Computed density of states near the Fermi level and maximum atomic spin moment of selected films that contain iron

Below are the density of states near the Fermi level and maximum atomic spin moment of 12 films that contain iron. They were calculated, not measured. The method was r2SCAN, and the program was VASP 6.6.1. The calculations used structures relaxed earlier with PBEsol.

| crystal | crystal structure | film | DOS within 0.2 eV of the Fermi level (states/eV per atom) | max. spin moment of an atom (μB) |
|---|---|---|---|---|
| Fe3Pt(111) | Cu3Au type | 8.5 Å | 1.1 | 3.101 |
| FePt(110) | – | 8 Å, Fe at the surface | 0.9 | 3.323 |
| TiFeRh2(110) | – | 8 Å, Ti at the surface | 0.8 | 3.309 |
| FeNi(100) | P4/nmm | 6.1 Å | 0.8 | 3.078 |
| Fe4Ni(110) | I4/m | 13.3 Å | 0.8 | 3.151 |
| Fe2Si(11-20) | P-3m1 | 3.9 Å | 0.7 | 2.587 |
| MnFeCo(100) | I4mm | 7.0 Å | 0.7 | 3.914 |
| FeCo(100) | Cmmm | 7.0 Å | 0.6 | 3.134 |
| AlFe2B2(100) | Cmmm | 5.8 Å | 0.5 | 2.048 |
| Fe2SnSb3(010) | – | 13 Å, Sn at the surface | 0.5 | 2.166 |
| FeB(001) | – | 8 Å, Fe at the surface | 0.4 | 2.446 |
| FeNiB2(010) | P2_1/m | 4.5 Å | 0.4 | 2.170 |

The maximum atomic spin moment ranges from 2.048 μB for AlFe2B2(100) to 3.914 μB for MnFeCo(100). Crystals with a larger maximum atomic spin moment mostly have a higher density of states near the Fermi level as well.

MnFeCo(100) does not fit this pattern when set beside Fe3Pt(111). Its maximum atomic spin moment is larger, 3.914 μB against 3.101 μB. Its density of states near the Fermi level is lower, 0.7 states/eV per atom against 1.1 states/eV per atom. Taken together, the 3 crystals that contain boron average 2.221 μB in maximum atomic spin moment. The remaining crystals average 3.085 μB.